**Crystals of space group P-1 that contain oxygen: band gaps**

This table covers band gaps for 7 crystals of space group P-1 that contain oxygen. The numbers come from calculations. They were run in VASP with SCAN. Before these calculations, the structures were relaxed. The method for that step was r2SCAN. The mean atomic mass is known from the formula alone. The calculations do not produce it.

| crystal | band gap (eV) | mean atomic mass (u) |
|---|---|---|
| Al2SiO5 | 6.6 | 20.26 |
| La4LuSc3O12 | 4.4 | 52.87 |
| CaMg5W2O12 | 3.0 | 36.06 |
| Ga8GeSnO16 | 2.7 | 38.66 |
| MnCuO2 | 1.0 | 37.62 |
| Zn2AsO5 | 0.0 | 35.71 |
| CuWO4 | 0.0 | 51.90 |

Sort the crystals by band gap. The mean atomic mass then shows no clear order.